This table gives calculated bulk modulus and volume per atom for 8 crystals that contain niobium. The calculations used MACE-MPA-0 and were run in MACE. Values of the mean atomic mass come from the chemical formula alone and are not outputs of the calculations.

| crystal | structure | mean atomic mass (u) | bulk modulus (GPa) | volume per atom (Å³) |
|---|---|---|---|---|
| TiNbS4 | Cmmm | 45 | 78.75 | 20.091 |
| NbIr2RuO8 | Cmmm | 59 | 237.64 | 11.399 |
| TaNbSi4 | P2 | 64 | 240.93 | 14.563 |
| Ta3NbV2N6 | P3 | 68 | 293.74 | 10.742 |
| HfTaNbN3 | Cm | 82 | 320.74 | 11.051 |
| Ta3NbC4 | Cmmm | 85 | 373.08 | 11.251 |
| NbWGe4 | C2/m | 95 | 158.44 | 15.999 |
| NbWC | P4/nmm | 96 | 303.51 | 13.283 |

Of the crystals listed, Ta3NbC4 has the highest bulk modulus, at 373.08 GPa, and TiNbS4 has the lowest, at 78.75 GPa. As a rule, though with some exceptions, the volume per atom is smaller for crystals whose bulk modulus is higher. The tendency does not hold for Ta3NbC4 and Ta3NbV2N6: Ta3NbC4 has the higher bulk modulus of the two, 373.08 GPa against 293.74 GPa, but its volume per atom, 11.251 Å³, is larger than that of Ta3NbV2N6, 10.742 Å³. For the 4 crystals that contain tantalum, the mean bulk modulus comes to 307.12 GPa, whereas the other crystals average 194.58 GPa.